### Crystals of space group P3m1 that contain antimony: maximum zone-centre phonon frequency without LO shift, basal-plane lattice thermal conductivity at 300 K, minimum optical phonon frequency and lattice parameter a

The table lists the maximum zone-centre phonon frequency without LO shift, basal-plane lattice thermal conductivity at 300 K, minimum optical phonon frequency and lattice parameter a of 15 crystals of space group P3m1 that contain antimony, calculated with r2SCAN in the unnamed plane-wave code.

| crystal | max. phonon at Γ, no LO shift (cm⁻¹) | basal-plane lattice thermal conductivity at 300 K (W/(m K)) | min. optical phonon at Γ (cm⁻¹) | a (Å) |
|---|---|---|---|---|
| Ga5InSb6 | 221 | 16.83 | 27.6 | 4.37 |
| AlIn3Sb4 | 308 | 12.77 | 29.9 | 4.55 |
| In6SbAs4P | 310 | 15.07 | 26.4 | 4.34 |
| AlGaInSb3 | 318 | 18.10 | 36.4 | 4.44 |
| AlGa3Sb4 | 324 | 34.17 | 38.4 | 4.33 |
| Al3Ga2InSb6 | 327 | 22.51 | 28.4 | 4.39 |
| Al5GaSb6 | 332 | 46.43 | 33.2 | 4.36 |
| Al3Ga3Sb5As | 334 | 28.39 | 31.1 | 4.28 |
| Al2Ga4Sb3As3 | 342 | 28.25 | 33.3 | 4.18 |
| Ga3SbP2 | 366 | 27.88 | 53.3 | 4.01 |
| Ga6Sb2AsP3 | 366 | 24.37 | 36.3 | 4.04 |
| AlGaSbP | 379 | 36.72 | 71.7 | 4.09 |
| AlIn2SbP2 | 424 | 36.89 | 47.5 | 4.24 |
| Al2Ga4Sb3P3 | 429 | 21.58 | 36.2 | 4.09 |
| Ga4B2Sb3As3 | 591 | 4.07 | 36.0 | 4.00 |

A higher maximum zone-centre phonon frequency without LO shift mostly goes with a smaller lattice parameter a in this table. Against this tendency, Al3Ga2InSb6 has a higher maximum zone-centre phonon frequency without LO shift than In6SbAs4P (327 cm⁻¹ against 310 cm⁻¹) and still a larger lattice parameter a (4.39 Å against 4.34 Å).

Averaged over the 6 crystals that contain indium, the lattice parameter a is 4.39 Å, compared with 4.15 Å for the rest. AlIn3Sb4 has the largest lattice parameter a in the table, 4.55 Å, and Ga4B2Sb3As3 the smallest, 4.00 Å.